Listed below are 12 films that contain nickel with their net spin moment per atom and work function, as obtained from optB88-vdW calculations in SIESTA. The calculations used structures previously relaxed with PBEsol.

| crystal | crystal structure | film | net moment per atom (μB) | work function (eV) |
|---|---|---|---|---|
| FeNi(11-20) | WC type | 6.2 Å | 1.72 | 4.02 |
| CoNiCu(100) | Imm2 | 4.9 Å | 0.78 | 4.30 |
| MnFeNiPd(110) | P4mm | 3.8 Å | 2.01 | 4.52 |
| NiCu2Pt(010) | C2/m | 6.6 Å | 0.10 | 4.72 |
| CoNi2Cu2(110) | I4/mmm | 7.0 Å | 0.56 | 4.73 |
| AlNi3(111) | Cu3Au type | 4.1 Å | 0.23 | 4.77 |
| Ba3Ni3Br4F14(11-20) | – | 11 Å, Br at the surface | 0.22 | 4.77 |
| Fe2NiPt(110) | Pmmm | 4.2 Å | 1.79 | 4.81 |
| FeNi2(001) | P2/m | 6.0 Å | 1.39 | 4.88 |
| FeNiPt2(110) | Pmmm | 6.5 Å | 1.13 | 5.20 |
| CoNiPt(0001) | – | 12 Å, Pt at the surface | 0.87 | 5.46 |
| Ba3Ni3Cl4F14(11-20) | – | 11 Å, Cl at the surface | 0.12 | 5.86 |

Across the table, the net spin moment per atom ranges from 0.10 μB for NiCu2Pt(010) to 2.01 μB for MnFeNiPd(110). Between net spin moment per atom and work function there is no evident correlation here. Averaged over the 5 crystals that contain iron, the net spin moment per atom is 1.61 μB. Over the others it is 0.41 μB.